Unnamed-code calculations at the r2SCANh level gave the band gaps of the 7 crystals of space group R3 listed here. Before these calculations, each structure was relaxed with PBE. The column for mean atomic mass is derived from the formula alone.

| crystal | mean atomic mass (u) | band gap (eV) |
|---|---|---|
| LuSc3Al2Ga2O12 | 35 | 5.9 |
| ScGaIn2O6 | 44 | 3.6 |
| YGaIn2O6 | 48 | 3.4 |
| AlGaIn2O6 | 42 | 3.3 |
| LuGaIn2O6 | 57 | 3.3 |
| GaIn2BiO6 | 60 | 2.7 |
| Co3IrSi4 | 60 | 0.0 |

Where the band gap is larger, the mean atomic mass is mostly lower. Compare YGaIn2O6 and AlGaIn2O6: the band gap is 3.4 eV against 3.3 eV, the mean atomic mass 48 u against 42 u, so YGaIn2O6 combines a larger band gap with a mean atomic mass that is higher. The largest band gap belongs to LuSc3Al2Ga2O12, the smallest to Co3IrSi4.